The table below lists the calculated outward shift of the neighbours and maximum shift of a host atom of 18 point defects in crystals that contain silicon. All values were obtained with SevenNet-l3i5 in SevenNet 0.13.0.

| crystal | crystal structure | defect | mean outward shift of neighbours (Å) | max. shift of a host atom (Å) |
|---|---|---|---|---|
| Si13Sn | R3 | Si vacancy (site 1 of 5), cell of 41 atoms | -0.31 | 0.77 |
| SiGe3Sn2N8 | C2 | Ge vacancy (site 1 of 2), cell of 27 atoms | 0.01 | 0.09 |
| Si2GeO6 | C2 | Si-on-Ge antisite, cell of 36 atoms | -0.12 | 0.15 |
| TiNbSi4 | Amm2 | Ti-on-Si antisite (site 3 of 4), cell of 30 atoms | 0.05 | 0.13 |
| Si3Ge4Sn3 | Cm | Ge vacancy (next to 3 Ge and 1 Si), cell of 29 atoms | -0.59 | 2.11 |
| Zr2SiGeO8 | I-4 | Si-on-Zr antisite (site 1 of 2), cell of 24 atoms | -0.01 | 0.47 |
| MgZnSi2N4 | Pc | N vacancy (site 4 of 4), cell of 31 atoms | -0.08 | 0.13 |
| Co2NiRuSi8 | I4/mmm | Si vacancy, cell of 23 atoms | -0.02 | 0.29 |
| Sc5Si3 | P6_3/mcm | Sc vacancy (8-fold site), cell of 31 atoms | 0.00 | 0.18 |
| LaRhSi3 | I4mm | Rh vacancy, cell of 24 atoms | -0.12 | 0.43 |
| Si5GeN8 | I-4 | Ge-on-Si antisite (site 2 of 2), cell of 28 atoms | 0.09 | 0.09 |
| Si3GeSnC3 | P3m1 | C vacancy (next to 1 Si), cell of 31 atoms | 0.04 | 0.17 |
| Al2Ga2SiO8 | C2/m | O vacancy (next to 1 Ga and 2 Si), cell of 25 atoms | -0.07 | 0.46 |
| LiAlSi | P4/nmm | Si-on-Al antisite, cell of 24 atoms | 0.03 | 0.11 |
| MoSiGe | Pmn2_1 | Ge vacancy (10-fold site), cell of 23 atoms | -0.01 | 0.13 |
| TaSiC2 | R3m | C vacancy (next to 3 Si and 1 Ta), cell of 27 atoms | -0.05 | 0.39 |
| Si4GeC3 | P-43m | Ge vacancy, cell of 63 atoms | -0.50 | 0.50 |
| Si3Ge3N8 | P-6 | N vacancy (next to 2 Ge and 1 Si), cell of 27 atoms | -0.11 | 0.18 |

- A mean maximum shift of a host atom of 0.78 Å is found for the 4 entries that contain tin, compared with 0.26 Å for the rest.
- Where the outward shift of the neighbours is larger, the maximum shift of a host atom is generally smaller.
- The tendency does not hold everywhere. For the Si-on-Zr antisite in Zr2SiGeO8, the outward shift of the neighbours is -0.01 Å, above the -0.12 Å of the Si-on-Ge antisite in Si2GeO6, but the maximum shift of a host atom of the Si-on-Zr antisite in Zr2SiGeO8, 0.47 Å, is larger than that of the Si-on-Ge antisite in Si2GeO6, 0.15 Å.